## Films with (001) faces: mean nearest-neighbour distance and minimum direct gap

The table below holds the mean nearest-neighbour distance and minimum direct gap for 11 films with (001) faces. All values are computed with PBEsol in VASP.

| crystal | crystal structure | film | mean nearest-neighbour distance (Å) | minimum direct gap (eV) |
|---|---|---|---|---|
| InAs(001) | Pa-3 | 11.1 Å | 2.6006 | 0.3 |
| Sc2AlN3(001) | Immm | 18.3 Å | 2.0955 | 0.6 |
| PbSe(001) | rock salt | 18.3 Å | 2.9128 | 0.7 |
| SnS2(001) | Fd-3m | 10.4 Å | 2.5213 | 0.9 |
| BaZrS3(001) | Pnma | 10.4 Å | 2.5916 | 0.9 |
| Ta2VN5(001) | – | 10 Å, V at the surface | 1.9061 | 1.0 |
| TaNO(001) | P2_1/c | 7.7 Å | 1.9538 | 1.8 |
| Sb2O3(001) | Pccn | 10.8 Å | 2.0135 | 2.0 |
| GeO2(001) | P4_12_12 | 10.8 Å | 1.7267 | 2.1 |
| Mg2ZnO3(001) | C2/m | 5.7 Å | 1.9840 | 2.2 |
| MgF2(001) | rutile | 10.7 Å | 1.9344 | 6.1 |

On the whole, a larger mean nearest-neighbour distance goes with a smaller minimum direct gap in this table. Compare Mg2ZnO3(001) with Ta2VN5(001). With 1.9840 Å against 1.9061 Å, Mg2ZnO3(001) has a larger mean nearest-neighbour distance, yet its minimum direct gap of 2.2 eV is larger than the 1.0 eV of Ta2VN5(001).